**Crystals of space group I4/mmm: elastic constant C13, maximum zone-centre phonon frequency without LO shift and Debye temperature**

The table lists the elastic constant C13, maximum zone-centre phonon frequency without LO shift and Debye temperature of 15 crystals of space group I4/mmm. The values were calculated with PBEsol in the unnamed code.

```
crystal	C13 (GPa)	max. phonon at Γ, no LO shift (cm⁻¹)	elastic Debye temperature (K)
InCuAu2	137.1	163.2	154.2
CuPt8	235.7	190.7	280.4
TaPd3	184.3	218.0	363.1
Nb7Ru	140.8	246.6	358.6
Nb2Mo3	148.9	257.3	414.4
TaMo2	165.1	275.6	397.0
LaFe2As2	96.2	329.1	365.1
NbAl3	50.2	359.6	641.2
ThAl8Fe4	56.8	365.0	538.4
ThNi2Si2	119.4	371.4	404.9
ThCo2Si2	134.5	384.4	410.6
Zr2HfN3	110.9	515.6	603.8
Ta2NbC3	112.2	644.1	649.2
Hf4CN2	121.6	654.7	425.3
TiH2	127.6	1371.6	450.3
```

The maximum zone-centre phonon frequency without LO shift ranges from 163.2 cm⁻¹ for InCuAu2 to 1371.6 cm⁻¹ for TiH2. Most crystals with a higher Debye temperature also show a higher maximum zone-centre phonon frequency without LO shift. NbAl3 goes against this tendency when set beside Hf4CN2. Its Debye temperature is higher (641.2 K against 425.3 K). Its maximum zone-centre phonon frequency without LO shift is lower (359.6 cm⁻¹ against 654.7 cm⁻¹).